**Crystals of space group Pnma that contain oxygen and their density and volume per atom**

For 11 crystals of space group Pnma that contain oxygen, the density and volume per atom were calculated with PET-OMat-S using UPET 0.3.1 and are given below. The mean atomic mass listed in the table is obtained from the formula alone.

| crystal | mean atomic mass (u) | density (g/cm³) | volume per atom (Å³) |
|---|---|---|---|
| LaInO3 | 60.3 | 6.926 | 14.468 |
| SrHfO3 | 62.8 | 7.525 | 13.862 |
| InPO4 | 35.0 | 4.489 | 12.934 |
| LiHgPO4 | 43.2 | 5.681 | 12.631 |
| LaGaO3 | 51.3 | 6.946 | 12.269 |
| NaTaO3 | 50.4 | 6.895 | 12.135 |
| ZnSnO3 | 46.4 | 6.701 | 11.502 |
| GaPO4 | 27.4 | 4.129 | 11.039 |
| LuCrO3 | 55.0 | 8.336 | 10.955 |
| YCoO3 | 39.2 | 6.203 | 10.485 |
| AlPO4 | 20.3 | 3.293 | 10.248 |

Crystals with a higher mean atomic mass tend to have a higher density as well. One departure is seen for LaInO3, whose mean atomic mass of 60.3 u is higher than the 51.3 u of LaGaO3, while its density of 6.926 g/cm³ is lower than the 6.946 g/cm³ of LaGaO3. The density increases at every step of the series AlPO4 3.293 g/cm³, GaPO4 4.129 g/cm³, InPO4 4.489 g/cm³, in which a single element moves down its group. A mean density of 4.398 g/cm³ is found for the 4 crystals that contain phosphorus. The others average 7.076 g/cm³. With 8.336 g/cm³, the density of LuCrO3 is the highest in the table. That of AlPO4, 3.293 g/cm³, is the lowest.